Calculated effective electron mass and band gap of crystals of space group R3 that contain oxygen

This section reports the effective electron mass and band gap of 9 crystals of space group R3 that contain oxygen. The values were calculated with GPAW 26.7.0, using PBE. The crystal structures used here had previously been relaxed with LDA. The column of mean atomic mass is given for reference and follows from the formula alone.

<table>
<tr><th>crystal</th><th>electron mass (mₑ)</th><th>band gap (eV)</th><th>mean atomic mass (u)</th></tr>
<tr><td>AlGa2InO6</td><td>0.3</td><td>2.96</td><td>37.72</td></tr>
<tr><td>Al3InO6</td><td>0.4</td><td>3.94</td><td>29.18</td></tr>
<tr><td>AlIn3O6</td><td>0.2</td><td>2.00</td><td>46.74</td></tr>
<tr><td>Ga3InO6</td><td>0.2</td><td>2.45</td><td>42.00</td></tr>
<tr><td>Cd2GeSnO6</td><td>0.2</td><td>1.50</td><td>51.22</td></tr>
<tr><td>Na2TaNbO6</td><td>0.6</td><td>2.80</td><td>41.58</td></tr>
<tr><td>Li2NbBiO6</td><td>0.6</td><td>1.71</td><td>41.18</td></tr>
<tr><td>Sc2TiZnO6</td><td>1.9</td><td>3.28</td><td>29.92</td></tr>
<tr><td>Al2GaInO6</td><td>0.3</td><td>3.36</td><td>33.45</td></tr>
</table>

Of the crystals listed, Al3InO6 has the largest band gap, 3.94 eV, and Cd2GeSnO6 has the smallest band gap, 1.50 eV. In general, the band gap is smaller where the mean atomic mass is higher.

Compare Ga3InO6 and Li2NbBiO6: the mean atomic mass is higher for Ga3InO6 (42.00 u against 41.18 u), whereas the band gap of Ga3InO6 is larger (2.45 eV against 1.71 eV). This does not follow the tendency. The mean band gap is 3.06 eV among the 4 crystals that contain aluminium and 2.35 eV among those that do not. It cannot be concluded from these calculations that all of the crystals can be prepared, and some of them exist only on paper.